For 14 crystals that contain indium, the table reports the mean nearest-neighbour distance, longitudinal speed of sound and elastic constant C44, computed at the PET-OMat-S level in UPET 0.3.1.

| crystal | mean nearest-neighbour distance (Å) | longitudinal speed of sound (km/s) | C44 (GPa) |
|---|---|---|---|
| Li2InPb (Heusler) | 3.011 | 2.7 | 23 |
| GaIn4Sb4As (R-3m) | 2.943 | 3.2 | 26 |
| LiIn2Ru (Heusler) | 2.826 | 4.2 | 63 |
| In4AuSb5 (R3m) | 2.821 | 3.0 | 6 |
| In5Ni2Ag2Bi (P3m1) | 2.796 | 3.1 | 14 |
| ZnIn3Pt2 (R3m) | 2.717 | 3.2 | 12 |
| In4NiCu (P4/mmm) | 2.710 | 3.6 | 27 |
| GaInSe3 (P6_3/mmc) | 2.634 | 3.7 | 23 |
| AlInAsP (P3m1) | 2.456 | 5.0 | 28 |
| AlGaInP3 (P6_3mc) | 2.413 | 5.8 | 34 |
| ZnIn2S4 (P-42m) | 2.412 | 4.2 | 31 |
| AlInSbN (R3m) | 2.172 | 4.2 | 23 |
| Sc5Al2InN8 (I-4m2) | 2.013 | 7.5 | 70 |
| Al4In4AsN7 (P3m1) | 2.011 | 6.1 | 45 |

A higher elastic constant C44 goes, for most of the crystals, with a higher longitudinal speed of sound. Li2InPb and ZnIn3Pt2 run against the tendency: with an elastic constant C44 of 23 GPa against 12 GPa, Li2InPb has the higher elastic constant C44, whereas its longitudinal speed of sound, 2.7 km/s against 3.2 km/s, is lower. A further exception concerns In4NiCu and AlInSbN. In4NiCu has the higher elastic constant C44 (27 GPa against 23 GPa), yet its longitudinal speed of sound is lower (3.6 km/s against 4.2 km/s). Sc5Al2InN8 shows the highest elastic constant C44 in the set, 70 GPa, while In4AuSb5 shows the lowest, 6 GPa. Separating the 3 crystals that contain nitrogen from the others gives mean values of the elastic constant C44 of 46 GPa and 26 GPa, respectively.